# Density and mean nearest-neighbour distance for crystals that contain mercury

Using WC as implemented in GPAW, the density and mean nearest-neighbour distance were calculated for 16 crystals that contain mercury. The results are shown below. Keep in mind that the mean atomic mass needs no calculation of this kind, since the formula alone fixes it.

| crystal | structure | density (g/cm³) | mean nearest-neighbour distance (Å) | mean atomic mass (u) |
|---|---|---|---|---|
| HgPbSe | P4/nmm | 9.8 | 2.927 | 162.3 |
| YHg | CsCl type | 9.7 | 3.181 | 144.7 |
| YHg | rock salt | 8.6 | 3.032 | 144.7 |
| YHg | R-3m | 8.9 | 3.103 | 144.7 |
| Hg2TeS | P3m1 | 7.8 | 2.622 | 140.2 |
| Cd2HgTe2Se | I-4m2 | 6.5 | 2.731 | 126.6 |
| HgO | CsCl type | 13.7 | 2.576 | 108.3 |
| MgHgTeSe | P3m1 | 5.9 | 2.677 | 107.9 |
| CdHgSeS | P3m1 | 6.6 | 2.573 | 106.0 |
| ZrCu2Hg | Heusler | 11.0 | 2.737 | 104.7 |
| LiHg | CsCl type | 9.7 | 2.846 | 103.8 |
| Mg2HgTe2Se | I-4m2 | 5.2 | 2.697 | 97.2 |
| Zn2Hg2SeS3 | P3m1 | 6.4 | 2.423 | 88.4 |
| RbHgF3 | cubic perovskite | 6.1 | 2.463 | 68.6 |
| Rb2CdHgF6 | Fm-3m | 5.5 | 2.400 | 59.8 |
| HgAs2O6 | P-31m | 7.1 | 1.914 | 49.6 |

If we order the crystals by mean nearest-neighbour distance, the mean atomic mass mostly increases along the list as well. A case that runs against it is LiHg, whose mean nearest-neighbour distance of 2.846 Å exceeds the 2.622 Å of Hg2TeS, while its mean atomic mass of 103.8 u is lower than the value for Hg2TeS, 140.2 u. The mean nearest-neighbour distance ranges from 1.914 Å for HgAs2O6 up to 3.181 Å for YHg (CsCl type). Whether all of these crystals can be made is not something such calculations reveal. Some have only been studied on paper.